Listed are 9 crystals of three elements together with their formation energy and Fermi velocity. The numbers come from calculations with PBEsol, run in VASP 6.6.1. The mean atomic mass is not a calculated result. It follows directly from the chemical formula.

```
crystal	formation energy (eV/atom)	mean Fermi velocity (×10⁵ m/s)	mean atomic mass (u)
TiVSi (half-Heusler)	0.45	3.21	42
TiCo2W (P4/mmm)	-0.15	2.95	87
ScZrCu2 (P4/mmm)	-0.18	2.69	66
AlCo2Rh (Pmmm)	-0.20	2.17	62
MgNi2Sn (Heusler)	-0.31	6.60	65
InPbSe2 (P4/mmm)	-0.46	6.00	120
AlGaCo2 (P4/mmm)	-0.49	2.60	54
VCrP2 (P-3m1)	-0.77	3.11	41
HfNbN2 (P3m1)	-1.14	2.84	75
```

The mean atomic mass does not appear to depend in any clear way on the Fermi velocity for these crystals. The 3 crystals that contain cobalt have a mean Fermi velocity of 2.57 ×10⁵ m/s. The others average 4.08 ×10⁵ m/s. The Fermi velocity spans a range from 2.17 ×10⁵ m/s for AlCo2Rh up to 6.60 ×10⁵ m/s for MgNi2Sn, which mark the lowest and highest values in the set.